Values of electron affinity, band gap and ionisation energy for 8 films that contain selenium are given below. They were computed with SIESTA using vdW-DF-C09. The calculations use structures previously relaxed with PBEsol.

```
crystal            crystal structure                     film  electron affinity (eV)  band gap (eV)  ionisation energy (eV)
RbLiSe(100)                   P4/nmm                    6.8 Å                    1.89          1.900                     3.8
MgZn4Se4S(11-20)                 R3m                    4.0 Å                    3.18          2.872                     6.1
Mg2Si2SeO5(100)                    –  12 Å, Se at the surface                    3.32          0.835                     4.2
Pb5Te2Se2S(11-20)                R3m                    6.6 Å                    4.04          0.554                     4.6
SnPb3Te2Se2(100)                C2/m                   14.4 Å                    3.54          0.384                     3.9
Cd5Te2SeS2(11-20)                R3m                    4.3 Å                    3.36          2.263                     5.6
CdPbSeS(11-20)                   R3m                    4.1 Å                    3.29          1.878                     5.2
MgPbSeC(11-20)                   R3m                    3.9 Å                    4.42          0.626                     5.0
```

The largest electron affinity in the table is that of MgPbSeC(11-20) (4.42 eV), the smallest that of RbLiSe(100) (1.89 eV). Crystals with a larger electron affinity tend to have a smaller band gap. Cd5Te2SeS2(11-20) departs from the tendency relative to CdPbSeS(11-20): electron affinity 3.36 eV against 3.29 eV, band gap 2.263 eV against 1.878 eV. Its band gap is thus larger although its electron affinity is larger. The tendency also fails for MgPbSeC(11-20) relative to SnPb3Te2Se2(100). With electron affinity values of 4.42 eV and 3.54 eV, MgPbSeC(11-20) has the larger electron affinity, whereas its band gap of 0.626 eV is larger than the value of 0.384 eV for SnPb3Te2Se2(100). For Mg2Si2SeO5(100) and CdPbSeS(11-20), electron affinity is nearly the same, 3.32 eV and 3.29 eV. Band gap, at 0.835 eV and 1.878 eV, is clearly different.